The table lists band gap and formation energy for 14 crystals that contain lead, all calculated with PBE in Quantum ESPRESSO. Measured band gaps are usually larger than those from PBE. Caution: some of these crystals exist only on paper, and the calculations cannot tell which of them can be made.

| crystal | structure | band gap (eV) | formation energy (eV/atom) |
|---|---|---|---|
| GePb2O6 | C2 | 0.3 | −1.001 |
| Pb2TeS | C2/m | 1.2 | −0.389 |
| La2TiPbO6 | R-3 | 2.2 | −2.763 |
| Ca2PbP2 | P-4m2 | 0.2 | −0.696 |
| Pb6Se5S | Cm | 1.2 | −0.489 |
| Si2GePbO8 | Pm | 0.8 | −1.746 |
| Zn3Ni3Pb2 | Pmm2 | 0.0 | 0.076 |
| Si3Ge2PbC2 | Cmm2 | 0.0 | 0.450 |
| CsPbBr3 | I4/mcm | 1.9 | −1.414 |
| PbTiO3 | I4/mcm | 1.6 | −2.287 |
| Si5PbC6 | P31m | 2.0 | 0.070 |
| SnPb4SeS4 | R3m | 0.3 | −0.526 |
| Ti2SnPb3O9 | Pm | 2.1 | −2.000 |
| Si5Ge2Pb | R3m | 0.0 | 0.186 |

The highest formation energy in the table is that of Si3Ge2PbC2 (0.450 eV/atom), the lowest that of La2TiPbO6 (−2.763 eV/atom). The band gap broadly runs against the formation energy: a higher formation energy usually comes with a smaller band gap.

The trend fails for Si5PbC6 and GePb2O6. Although the formation energy of Si5PbC6 is higher (0.070 eV/atom, against −1.001 eV/atom), its band gap is larger, at 2.0 eV against 0.3 eV. Pb2TeS and Ca2PbP2 likewise break the pattern. Although the formation energy of Pb2TeS is higher (−0.389 eV/atom against −0.696 eV/atom), its band gap is larger (1.2 eV against 0.2 eV). Mean formation energy: −2.350 eV/atom for the 3 crystals that contain titanium, −0.498 eV/atom for the rest.